### Computed band gap, surface energy and ionisation energy across films that contain bismuth

Below are the band gap, surface energy and ionisation energy of 8 films that contain bismuth. All values come from PBEsol calculations run in GPAW with local orbitals.

```
crystal,crystal structure,film,band gap (eV),surface energy (J/m²),ionisation energy (eV)
Na3Bi(0001),P6_3/mmc,4.8 Å,0.22,0.302,2.794
BiSbTe4(010),C2/m,4.6 Å,0.40,0.381,3.804
GaInBiAs(11-20),R3m,11.0 Å,0.37,0.487,4.311
Ge2BiSbTe5(010),Cm,12.1 Å,0.52,0.220,4.482
Bi2Sb2Te5Se(010),Cm,8.6 Å,0.36,0.525,4.489
CuBiS2(010),Pnma,9.7 Å,0.46,0.547,4.574
AlInBiP(11-20),R3m,8.6 Å,0.84,0.509,4.609
AlGaInBiSb4(100),I-4,12.8 Å,0.58,0.308,4.736
```

Crystals with a larger band gap mostly have a higher ionisation energy as well, though not in every case. Against this trend, BiSbTe4(010) has a larger band gap than Bi2Sb2Te5Se(010) (0.40 eV and 0.36 eV), but its ionisation energy of 3.804 eV is lower than the 4.489 eV of Bi2Sb2Te5Se(010). Of the crystals listed, 3 contain indium. Their mean band gap is 0.60 eV, while the remaining ones average 0.39 eV. Among these crystals, AlInBiP(11-20) has the largest band gap (0.84 eV) and Na3Bi(0001) the smallest (0.22 eV).